Calculated outward shift of the neighbours and maximum shift of a host atom of arsenic vacancies

For each of 12 arsenic vacancies the table gives outward shift of the neighbours and maximum shift of a host atom from PBEsol calculations run in GPAW 26.7.0.

| crystal | crystal structure | defect | mean outward shift of neighbours (Å) | max. shift of a host atom (Å) |
|---|---|---|---|---|
| Ga5InAs6 | Pmm2 | As vacancy (site 3 of 4), cell of 23 atoms | -0.2 | 0.947 |
| Al4GaAs5 | Imm2 | As vacancy (next to 2 Al and 2 Ga), cell of 29 atoms | -0.3 | 0.337 |
| Ga5BAs6 | P3m1 | As vacancy (site 4 of 6), cell of 47 atoms | 0.9 | 1.167 |
| RbZn4As3 | P4/mmm | As vacancy (8-fold site), cell of 31 atoms | -0.3 | 0.276 |
| AlGa4InAs6 | P3m1 | As vacancy (site 1 of 6), cell of 35 atoms | -0.3 | 0.495 |
| InAs | zinc blende | As vacancy, cell of 31 atoms | -0.3 | 0.311 |
| As | R-3m | As vacancy, cell of 31 atoms | -0.1 | 0.122 |
| Al2AsP | P-4m2 | As vacancy (site 2 of 2), cell of 23 atoms | -0.2 | 0.895 |
| Li2Fe2AsP | P4mm | As vacancy, cell of 23 atoms | -0.2 | 0.155 |
| Al2InAsP2 | Imm2 | As vacancy, cell of 29 atoms | -0.2 | 0.541 |
| In5SbAs3P | Cm | As vacancy (site 2 of 3), cell of 29 atoms | -0.3 | 0.936 |
| BeGeAsP | R3m | As vacancy, cell of 27 atoms | 0.1 | 0.408 |

No crystal in the table exceeds the As vacancy in Ga5BAs6 in maximum shift of a host atom (1.167 Å), and none falls below the As vacancy in As (0.122 Å). The table shows no clear relation between outward shift of the neighbours and maximum shift of a host atom.